Below, 15 crystals of space group Amm2 are listed together with their formation energy, volume per atom, density of states near the Fermi level and density. All values were obtained from calculations with PBEsol in VASP.

```
crystal       formation energy (eV/atom)  volume per atom (Å³)  DOS within 0.2 eV of the Fermi level (states/eV per atom)  density (g/cm³)
Ba2Zr2Te3Se3                       -1.39                  30.2                                                      0.238              5.9
Ta2VN3                             -1.32                  10.0                                                      0.113             12.6
Pd5PtSi3                           -0.77                  14.0                                                      0.193             10.7
Y2Al2SiGe                          -0.71                  19.5                                                      0.277              4.7
HfNbSi4                            -0.57                  15.3                                                      0.443              7.0
PdPt5SiGe2                         -0.53                  14.8                                                      0.212             15.6
Ca2GaAg                            -0.36                  25.7                                                      0.811              4.2
Ti3Ga4Mo3                          -0.33                  15.2                                                      0.426              7.8
ZrTeSe5                            -0.27                  32.0                                                      0.451              4.6
PdWMoSi3                           -0.14                  13.9                                                      0.742              9.3
PtWMo2                             -0.09                  15.2                                                      0.807             15.6
Y2Mg3Ag5                           -0.08                  21.6                                                      0.688              6.1
CoIr3Ru2                            0.01                  13.3                                                      1.080             17.5
RuMo                                0.17                  14.4                                                      1.098             11.3
NiCu2Ag3Pb2                         0.19                  17.1                                                      0.386             11.2
```

Values of density of states near the Fermi level extend from 0.113 states/eV per atom, calculated for Ta2VN3, up to 1.098 states/eV per atom, calculated for RuMo. In most cases, the formation energy is higher where the density of states near the Fermi level is higher. An exception is formed by Ca2GaAg and NiCu2Ag3Pb2: Ca2GaAg has the higher density of states near the Fermi level (0.811 states/eV per atom against 0.386 states/eV per atom), yet its formation energy is lower (-0.36 eV/atom against 0.19 eV/atom). Crystals that contain molybdenum, 4 in number, average 0.768 states/eV per atom in density of states near the Fermi level, while the remaining crystals average 0.445 states/eV per atom. The ability to make all of these crystals is not demonstrated by such calculations, and some of them are known only on paper.